### Worked example on crystals that contain arsenic: elastic constant C44, Young's modulus, minimum optical phonon frequency and elastic constant C13

In the table, 10 crystals that contain arsenic appear with their elastic constant C44, Young's modulus, minimum optical phonon frequency and elastic constant C13. Each value was calculated with PET-OMat-S+D3(BJ) in UPET.

```
crystal             C44 (GPa)  Young's modulus (GPa)  min. optical phonon at Γ (cm⁻¹)  C13 (GPa)
Ga4InSbAs4 (R3m)           28                     80                            32.30       30.8
GaAlAs2 (R3m)              35                    101                            60.30       35.2
Al6GaSbAs6 (R3m)           33                     95                            35.88       35.8
Al3As2P (P3m1)             36                    105                            61.10       41.3
Ga2CdSnAs4 (I-42m)         33                     66                            38.33       48.8
In5AsP4 (I-4)              40                     77                            66.65       49.3
InBAsP (R3m)               41                    110                            76.12       50.8
Al5As2P3 (I-4m2)           58                    111                            77.44       63.1
Al5AsP4 (I-4)              59                    115                           133.65       64.8
ZrTiCo2As2 (P-4m2)         88                    234                           147.37       94.9
```

On the whole, the minimum optical phonon frequency was higher where the elastic constant C13 was higher. For Al6GaSbAs6 compared with GaAlAs2, the tendency was reversed. The elastic constant C13 was 35.8 GPa against 35.2 GPa, while the minimum optical phonon frequency was 35.88 cm⁻¹ against 60.30 cm⁻¹, so Al6GaSbAs6 had the higher elastic constant C13 and still the lower minimum optical phonon frequency. Reading down the column, we found the highest elastic constant C13 for ZrTiCo2As2 (94.9 GPa) and the lowest elastic constant C13 for Ga4InSbAs4 (30.8 GPa). Averaged over the 4 crystals that contain gallium, the elastic constant C13 was 37.6 GPa. The remaining crystals averaged 60.7 GPa.